# Computed values for crystals with the zinc-blende structure that contain selenium: lattice parameters a

I calculated the lattice parameters a of 7 crystals with the zinc-blende structure that contain selenium with LDA, using VASP 6.6.1, and put the results in the table below. The mean atomic mass column comes straight from the chemical formula, not from the calculations.

```
crystal  mean atomic mass (u)  a (Å)
MgSe                     51.6  5.866
CaSe                     59.5  6.429
PbSe                    143.1  6.716
BeSe                     44.0  5.087
ZnSe                     72.2  5.577
CdSe                     95.7  6.024
SnSe                     98.8  6.587
```

PbSe has the largest lattice parameter a in the table at 6.716 Å, and BeSe has the smallest lattice parameter a at 5.087 Å. As a rough trend, the entries with a higher mean atomic mass also have a larger lattice parameter a. One case that doesn't fit is ZnSe compared with MgSe. The mean atomic mass of ZnSe is 72.2 u and that of MgSe is 51.6 u, but the lattice parameter a of ZnSe (5.577 Å) is smaller than the 5.866 Å of MgSe. If you follow one element down its group, BeSe 5.087 Å, MgSe 5.866 Å, CaSe 6.429 Å, the lattice parameter a goes up at each step.